Results for point defects in crystals that contain tin: density of states near the Fermi level and distance to the site's neighbours

Calculations with PBE in CP2K give the density of states near the Fermi level and distance to the site's neighbours of 11 point defects in crystals that contain tin, collected in the table.

```
crystal,crystal structure,defect,DOS within 0.4 eV of the Fermi level (states/eV per atom),mean distance to neighbours (Å)
SnAs,rock salt,6.25% Sb,0.4,3.018
ZnSnAs2,R3m,25% Se,0.3,2.673
CuAg11Sn4,Pmm2,25% Ge,0.3,2.973
SiGe2Sn3,P3m1,25% P,0.2,2.646
TiSn2Se6,–,"As-doped, sheet, cell of 27 atoms",0.3,2.732
SiSn,R3m,20% Ga,0.2,2.647
Si3Ge5Sn3C,P3m1,"Sb-doped, cell of 36 atoms",0.2,2.716
Zr10AlGaSn6,P-31m,10% Hf,0.6,3.054
Sn,I4_1/amd,6.25% Al,0.5,2.988
PtSn,NiAs type,6.25% Ag,0.4,2.846
Ge4Sn,C2/m,12.5% P,0.2,2.485
```

Crystals with a higher density of states near the Fermi level tend to have a larger distance to the site's neighbours as well. The trend does not hold for ZnSnAs2 with 25% Se and Sb-doped Si3Ge5Sn3C. Although the density of states near the Fermi level of ZnSnAs2 with 25% Se is higher (0.3 states/eV per atom versus 0.2 states/eV per atom), its distance to the site's neighbours, 2.673 Å, is smaller than that of Sb-doped Si3Ge5Sn3C, 2.716 Å. At the extremes of distance to the site's neighbours lie Zr10AlGaSn6 with 10% Hf, with 3.054 Å, and Ge4Sn with 12.5% P, with 2.485 Å. The 3 crystals that contain germanium have a mean distance to the site's neighbours of 2.616 Å, the others one of 2.866 Å.